Here you will find 8 films with (11-20) faces with their density of states near the Fermi level and work function, each value calculated using MS2 as implemented in GPAW 26.7.0. The geometries used here come from an earlier relaxation with PBEsol, not with the method that produced the tabulated values.

```
crystal              crystal structure                     film  DOS within 0.2 eV of the Fermi level (states/eV per atom)  work function (eV)
Ca3Al5Cd2Si5(11-20)                  –  10 Å, Cd at the surface                                                      0.469                4.78
Si2GeC(11-20)                     P3m1                    5.1 Å                                                      0.417                5.02
Ba2Ca3Al5Si5(11-20)                  –  10 Å, Ba at the surface                                                      0.445                3.27
Ta2AlC(11-20)                     R-3m                    7.7 Å                                                      0.567                3.76
TaAs(11-20)                    WC type                   11.8 Å                                                      0.373                4.35
ScB2(11-20)                     P6/mmm                    7.8 Å                                                      0.349                3.74
MoP(11-20)                     WC type                    9.6 Å                                                      0.841                4.58
Sr2Ca3Al5Si5(11-20)                  –  10 Å, Sr at the surface                                                      0.418                3.83
```

- Knowing the density of states near the Fermi level of a crystal here tells you little about its work function, because the two do not track each other in any clear way.
- For the 4 entries that contain aluminium, the work function averages 3.91 eV. For all other entries the average is 4.42 eV.
- With a density of states near the Fermi level of 0.417 states/eV per atom, Si2GeC(11-20) is close to Sr2Ca3Al5Si5(11-20) at 0.418 states/eV per atom. Their work functions are not close, though, at 5.02 eV and 3.83 eV.